**Table of formation energy and volume per atom for crystals of space group P4/mbm that contain fluorine**

The 11 crystals of space group P4/mbm that contain fluorine in the table come with their formation energy and volume per atom. These are PBE+U results from VASP 6.6.1. Note on the mass column: these values come from the formulas, not from the calculations.

| crystal | formation energy (eV/atom) | volume per atom (Å³) | mean atomic mass (u) |
|---|---|---|---|
| Cs2KNiF5 | -2.56 | 22.82 | 51.0 |
| Cs2RbNiF5 | -2.58 | 23.15 | 56.1 |
| Rb2KFeF5 | -2.76 | 20.53 | 40.1 |
| Rb3FeF5 | -2.78 | 21.00 | 45.2 |
| Cs3FeF5 | -2.79 | 24.42 | 61.1 |
| K3MnF5 | -2.86 | 18.66 | 29.7 |
| CsK2MnF7 | -2.91 | 17.78 | 36.3 |
| Cs2KCrF7 | -2.94 | 20.35 | 44.5 |
| K3CrF7 | -2.96 | 16.66 | 27.5 |
| RbK2CrF7 | -2.97 | 17.14 | 31.7 |
| CsRb2VF7 | -3.13 | 19.52 | 44.3 |

The volume per atom ranges from 16.66 Å³ for K3CrF7 to 24.42 Å³ for Cs3FeF5. Where the volume per atom is larger, the mean atomic mass is usually higher too. The tendency does not hold for Rb2KFeF5 compared with Cs2KCrF7. Rb2KFeF5 has the larger volume per atom, 20.53 Å³ against 20.35 Å³. Its mean atomic mass of 40.1 u is still lower than the 44.5 u of Cs2KCrF7. Averaged over the 3 crystals that contain chromium, the volume per atom is 18.05 Å³. For the rest it is 20.98 Å³.